Each of the 14 crystals that contain calcium in the table was calculated with PBE in VASP, and the table gives the resulting band gap, density, volume per atom and formation energy.

```
crystal              band gap (eV)  density (g/cm³)  volume per atom (Å³)  formation energy (eV/atom)
Sr7Ca (Fm-3m)                 0.00            2.558                 53.02                       0.009
Ca3Ag (Cu3Au type)            0.00            2.919                 32.44                      -0.046
CaMg2As2 (P-3m1)              1.26            3.340                 23.72                      -0.946
CaAlCdSi2 (P3m1)              0.00            3.455                 22.65                      -0.120
Ca3ZnO4 (R-3m)                3.00            3.969                 13.05                      -2.520
Ca4Te3Se (Pm-3m)              1.65            4.138                 31.20                      -1.720
Ca3VBiO7 (I4mm)               0.00            4.729                 14.40                      -2.197
BaCaTi2O6 (Cmcm)              1.90            4.967                 12.34                      -3.104
CaTi2PbSO5 (Amm2)             1.76            4.987                 15.15                      -2.471
SrCaNbFeO6 (F-43m)            0.00            5.101                 12.12                      -2.481
CaCeZr2O7 (Imma)              1.12            5.234                 13.69                      -3.358
CaRu2PbO6 (I-42m)             0.00            7.443                 12.17                      -1.375
BaCaHf2O6 (I-42m)             4.08            7.498                 13.96                      -3.350
Ca2Hf3PbO9 (P4/mmm)           2.85            7.666                 13.96                      -3.030
```

In volume per atom, the table spans from SrCaNbFeO6, at 12.12 Å³, up to Sr7Ca, at 53.02 Å³. As a rule, though not without exceptions, the volume per atom is smaller for crystals whose density is higher. A departure from this pattern is seen for CaTi2PbSO5 and Ca3ZnO4. Their densities are 4.987 g/cm³ and 3.969 g/cm³, so CaTi2PbSO5 has the higher density, but the volumes per atom are 15.15 Å³ and 13.05 Å³, so the volume per atom of CaTi2PbSO5 is larger. The atoms in CaTi2PbSO5 are heavier on average than those in Ca3ZnO4, with a mean atomic mass of 46 u against 31 u. Since density is this mass divided by the volume per atom, the heavier atoms make CaTi2PbSO5 the denser of the two despite its larger volume per atom. The same kind of deviation appears for Ca2Hf3PbO9 and SrCaNbFeO6. With 7.666 g/cm³, Ca2Hf3PbO9 has the higher density of the two (against 5.101 g/cm³ for SrCaNbFeO6), and yet its volume per atom of 13.96 Å³ is larger than the value of 12.12 Å³ for SrCaNbFeO6. It may seem surprising that Ca2Hf3PbO9 is denser than SrCaNbFeO6 while having more volume per atom. The explanation is the mass of its atoms: on average they weigh 64 u, against 37 u for SrCaNbFeO6, which more than makes up for the extra volume. Of the crystals in the table, 9 contain oxygen. Their mean volume per atom is 13.43 Å³, against 32.61 Å³ for the others.

It is worth remembering that PBE usually gives band gaps smaller than those found by measurement.